Calculated with MACE-MPA-0 in MACE, the longitudinal speed of sound, Poisson's ratio, mean nearest-neighbour distance and Debye temperature of 14 crystals that contain chromium are collected in the table below.

| crystal | structure | longitudinal speed of sound (km/s) | Poisson's ratio | mean nearest-neighbour distance (Å) | elastic Debye temperature (K) |
|---|---|---|---|---|---|
| Cr2MoSi | Ama2 | 7.288 | 0.29 | 2.3726 | 567 |
| CrW3Mo2N6 | C2/m | 7.256 | 0.30 | 2.1323 | 606 |
| Cr6Cu2CN | Fm-3m | 6.837 | 0.29 | 2.0500 | 554 |
| CrMo3 | Fm-3m | 6.817 | 0.34 | 2.6719 | 457 |
| Ta5Cr2WN8 | C2/m | 6.530 | 0.31 | 2.1542 | 529 |
| Cr3MoN2 | Imm2 | 6.400 | 0.32 | 1.9518 | 505 |
| VCrNi8 | P4/m | 6.200 | 0.30 | 2.4851 | 491 |
| HfCrCN | Cm | 6.105 | 0.28 | 2.1128 | 520 |
| KCrS2 | R-3m | 5.971 | 0.26 | 2.6188 | 411 |
| CaY2CrO6 | R-3 | 5.786 | 0.35 | 2.0449 | 399 |
| HfCrCN | P3m1 | 5.722 | 0.31 | 2.1363 | 465 |
| TaCrWAsP2 | Cm | 5.586 | 0.26 | 2.4459 | 428 |
| CrFeNiCu | P4mm | 5.549 | 0.32 | 2.4695 | 418 |
| Ba2CrSi2O8 | P4bm | 5.405 | 0.32 | 1.8015 | 377 |

CrW3Mo2N6 has the highest Debye temperature, 606 K, while Ba2CrSi2O8 has the lowest, 377 K. Crystals with a higher longitudinal speed of sound mostly have a higher Debye temperature as well. CrMo3 and HfCrCN (Cm) run against this tendency: CrMo3 has the higher longitudinal speed of sound (6.817 km/s against 6.105 km/s), yet its Debye temperature is lower, 457 K against 520 K. The comparison of KCrS2 with HfCrCN (P3m1) gives one more exception. Although KCrS2 has the higher longitudinal speed of sound (5.971 km/s against 5.722 km/s), its Debye temperature is lower than that of HfCrCN (P3m1) (411 K against 465 K). Split by whether they contain nitrogen, the crystals differ in mean Debye temperature: 530 K for those 6, 444 K for the others.